Nitrogen vacancies in crystals that contain nitrogen: maximum shift of a host atom, maximum gap near the Fermi level and outward shift of the neighbours

This brief covers 18 nitrogen vacancies in crystals that contain nitrogen. Their maximum shift of a host atom, maximum gap near the Fermi level and outward shift of the neighbours were calculated with PBEsol, run in VASP.

| crystal | crystal structure | defect | max. shift of a host atom (Å) | max. gap near the Fermi level (eV) | mean outward shift of neighbours (Å) |
|---|---|---|---|---|---|
| AlGa6InN8 | P-42m | N vacancy (next to 1 Al and 3 Ga), cell of 31 atoms | 0.044 | 1.702 | -0.026 |
| Sc2AlInN4 | R-3m | N vacancy (next to 3 In and 3 Sc), cell of 31 atoms | 0.069 | 1.155 | 0.019 |
| Zr3Sn3N8 | R-3m | N vacancy (next to 3 Sn and 1 Zr), cell of 27 atoms | 0.090 | 0.623 | -0.035 |
| Al2InN3 | P3m1 | N vacancy (site 2 of 6), cell of 35 atoms | 0.105 | 1.169 | 0.065 |
| Sc5InN6 | C2/m | N vacancy (next to 6 Sc), cell of 35 atoms | 0.108 | 0.424 | 0.088 |
| Al2GaInN4 | Pm | N vacancy (next to 3 Al and 1 Ga), cell of 31 atoms | 0.117 | 2.087 | 0.061 |
| Sc3Al2N5 | C2/m | N vacancy (site 1 of 3), cell of 29 atoms | 0.126 | 0.381 | 0.076 |
| Ga3InN4 | P3m1 | N vacancy (site 1 of 4), cell of 31 atoms | 0.152 | 1.177 | -0.076 |
| GaInN2 | P3m1 | N vacancy (next to 1 Ga and 3 In), +1% biaxial strain in the (0001) plane, cell of 35 atoms | 0.158 | 1.127 | -0.075 |
| YScIn2N4 | Pmm2 | N vacancy (site 3 of 4), cell of 31 atoms | 0.168 | 1.094 | 0.043 |
| Al2Ga3InN6 | P3m1 | N vacancy (site 1 of 6), cell of 35 atoms | 0.186 | 1.804 | -0.101 |
| Si3Ge3N8 | Pm | N vacancy (site 7 of 8), cell of 27 atoms | 0.192 | 0.851 | -0.138 |
| InAlN2 | I-42d | N vacancy, cell of 31 atoms | 0.195 | 1.613 | 0.193 |
| Sc5GaN6 | Amm2 | N vacancy (site 5 of 6), cell of 23 atoms | 0.285 | 0.675 | 0.068 |
| ScAl2InN4 | P2/m | N vacancy (next to 3 Al, 1 In and 2 Sc), cell of 31 atoms | 0.289 | 1.349 | 0.054 |
| Si2GeSn3N8 | Pm | N vacancy (site 1 of 8), cell of 27 atoms | 0.335 | 1.025 | -0.053 |
| SiGeN2O | P2_1 | N vacancy (next to 1 Ge and 2 Si), cell of 29 atoms | 0.336 | 1.592 | -0.090 |
| Al5InN6 | P2/m | N vacancy (site 3 of 4), cell of 23 atoms | 0.562 | 1.942 | -0.013 |

Values of maximum shift of a host atom range from 0.044 Å for the N vacancy in AlGa6InN8 to 0.562 Å for the N vacancy in Al5InN6. The maximum shift of a host atom does not follow the outward shift of the neighbours in any clear way here. The mean maximum shift of a host atom is 0.288 Å over the 3 crystals that contain germanium and 0.177 Å over the remainder.